We calculated the band gaps of 11 crystals that contain oxygen with HSE06, using VASP, and the results are collected in the table. The structures used here were not relaxed with the same method. They had been relaxed earlier with PBE. The mean atomic mass comes straight from the formula and is not an outcome of the calculations.

<table>
<tr><th>crystal</th><th>band gap (eV)</th><th>mean atomic mass (u)</th></tr>
<tr><td>Ba2CaPbO (P4/mmm)</td><td>0.00</td><td>107.59</td></tr>
<tr><td>Ti2N2O (I4/mmm)</td><td>1.68</td><td>27.95</td></tr>
<tr><td>HfSO (half-Heusler)</td><td>2.29</td><td>75.52</td></tr>
<tr><td>Sr3HfTi2O9 (P4/mmm)</td><td>3.12</td><td>45.41</td></tr>
<tr><td>ZrAl2PbO6 (R32)</td><td>3.31</td><td>44.84</td></tr>
<tr><td>ZrSnPb2O6 (Cm)</td><td>3.54</td><td>72.03</td></tr>
<tr><td>MgZnO2 (Cm)</td><td>3.55</td><td>30.42</td></tr>
<tr><td>NaLaSO (P4/nmm)</td><td>4.16</td><td>52.49</td></tr>
<tr><td>Hf2SiSnO8 (P-1)</td><td>4.52</td><td>52.65</td></tr>
<tr><td>HfTiSn2O8 (P3m1)</td><td>5.44</td><td>49.31</td></tr>
<tr><td>HfO2 (Pa-3)</td><td>5.44</td><td>70.16</td></tr>
</table>

By band gap alone, ZrSnPb2O6 (3.54 eV) and MgZnO2 (3.55 eV) are hard to tell apart. Their mean atomic masses, 72.03 u and 30.42 u, are clearly different. Between the band gap and the mean atomic mass there is no clear relation in this table.